## Data on crystals of space group P6_3/m: volume per atom, net spin moment per atom and formation energy

This table gives volume per atom, net spin moment per atom and formation energy for 9 crystals of space group P6_3/m. They were computed in VASP at the PBE level.

```
crystal    volume per atom (Å³)  net moment per atom (μB)  formation energy (eV/atom)
DyH3O3                     8.97                     0.714                       −1.88
ZrCo3B4                    9.22                     0.000                       −0.46
VIr3B4                    10.50                     0.215                       −0.28
ZrCo3B3C                   9.04                     0.000                       −0.18
TlFe3Te3                  23.54                     0.883                       −0.13
VPt3Si3B                  14.07                     0.176                       −0.12
Zr3FeRu                   19.56                     0.000                        0.00
Mg3Mn6Ge5                 16.16                     1.293                        0.02
Mn3Cu7Sb3                 15.08                     0.000                        0.11
```

Crystals with a higher formation energy mostly have a larger volume per atom as well. Mn3Cu7Sb3 and TlFe3Te3 go against this tendency. The formation energy of Mn3Cu7Sb3 is higher (0.11 eV/atom against −0.13 eV/atom), yet its volume per atom is smaller: 15.08 Å³ against 23.54 Å³. The highest formation energy in the table belongs to Mn3Cu7Sb3, at 0.11 eV/atom, and the lowest to DyH3O3, at −1.88 eV/atom.